## Minimum optical phonon frequency and elastic constant C12 of crystals with the Heusler structure that contain copper

Below are minimum optical phonon frequency and elastic constant C12 for 7 crystals with the Heusler structure that contain copper. All numbers come from PBEsol calculations run in VASP.

| crystal | min. optical phonon at Γ (cm⁻¹) | C12 (GPa) |
|---|---|---|
| LiCu2Si | 139.3 | 100 |
| ZrZnCu2 | 136.9 | 120 |
| MgZnCu2 | 125.8 | 95 |
| Li2InCu | 90.0 | 45 |
| Ni2CuSi | 197.0 | 216 |
| Mg2CdCu | 79.6 | 59 |
| TiZnCu2 | 153.9 | 133 |

- In general, minimum optical phonon frequency and elastic constant C12 go up together here, with a few departures.
- Not every pair fits. LiCu2Si has 139.3 cm⁻¹ for the minimum optical phonon frequency and ZrZnCu2 has 136.9 cm⁻¹, but the elastic constant C12 of LiCu2Si (100 GPa) is lower than that of ZrZnCu2 (120 GPa).
- At 197.0 cm⁻¹, the minimum optical phonon frequency of Ni2CuSi is the highest in the set, while Mg2CdCu sits at the bottom with 79.6 cm⁻¹.